### Table of density and lattice parameter a for crystals of space group I4_1/a

The table lists the density and lattice parameter a of 11 crystals of space group I4_1/a, as calculated with MACE-MPA-0+D3(BJ) in MACE. The mean atomic mass follows from the composition and is therefore not a calculated result.

| crystal | density (g/cm³) | a (Å) | mean atomic mass (u) |
|---|---|---|---|
| GeSnS4 | 3.747 | 5.126 | 53.3 |
| BiVO4 | 6.967 | 5.142 | 54.0 |
| ZrHfO4 | 8.164 | 5.093 | 55.6 |
| ZrGeO4 | 5.895 | 4.915 | 38.0 |
| ZrSiO4 | 5.030 | 4.763 | 30.6 |
| ZrSnO4 | 6.459 | 5.137 | 45.7 |
| HfSnO4 | 8.741 | 5.099 | 60.2 |
| SiGeS4 | 2.981 | 4.839 | 38.2 |
| HfSiO4 | 7.672 | 4.738 | 45.1 |
| HfGeO4 | 8.393 | 4.886 | 52.5 |
| LuVO4 | 7.004 | 5.000 | 48.3 |

Values of lattice parameter a extend from 4.738 Å, calculated for HfSiO4, up to 5.142 Å, calculated for BiVO4. As a rule, crystals whose mean atomic mass is higher also have a larger lattice parameter a. The tendency is not followed by ZrHfO4 and ZrSnO4. Although the mean atomic mass of ZrHfO4 is higher (55.6 u against 45.7 u), its lattice parameter a is smaller than that of ZrSnO4 (5.093 Å against 5.137 Å). A steady rise of the lattice parameter a is found along the series ZrSiO4 4.763 Å, ZrGeO4 4.915 Å, ZrSnO4 5.137 Å, where only one element changes down a group. The 3 crystals that contain silicon have a mean lattice parameter a of 4.780 Å, against 5.050 Å for the remaining ones.